This table collects calculated elastic constant C11 and elastic constant C12 for 8 crystals that contain gold. The method throughout is PET-MAD-S 1.6, and the program is UPET 0.3.1. The mean atomic mass needs no calculation of this kind, since it is fixed by the formula of each crystal.

```
crystal              C11 (GPa)  C12 (GPa)  mean atomic mass (u)
Li2GaAu (F-43m)          78.49       58.0                 70.14
ZrAuPb2 (P4/nmm)         86.66       56.8                175.65
CuAu2Sn3 (P6_3/mcm)      94.51       82.6                135.60
NaAu2 (cubic Laves)      99.37       62.0                138.98
MgAuAs (P6_3mc)         111.31      102.6                 98.73
AlCu2Au (F-43m)         133.62      135.2                 87.76
Ag3Au2Pd3 (P4mm)        150.03      100.3                129.60
Ti2CuAuSi4 (P-4m2)      202.51      116.0                 58.57
```

As a rule, crystals with a higher elastic constant C12 also have a higher elastic constant C11, though the tendency is not strict. One exception is Li2GaAu. Its elastic constant C12 is higher than that of ZrAuPb2 (58.0 GPa against 56.8 GPa), yet its elastic constant C11 is lower (78.49 GPa against 86.66 GPa). The 3 crystals that contain copper have a mean elastic constant C12 of 111.3 GPa. For the others the mean is 75.9 GPa. The elastic constant C12 ranges from 56.8 GPa for ZrAuPb2 to 135.2 GPa for AlCu2Au.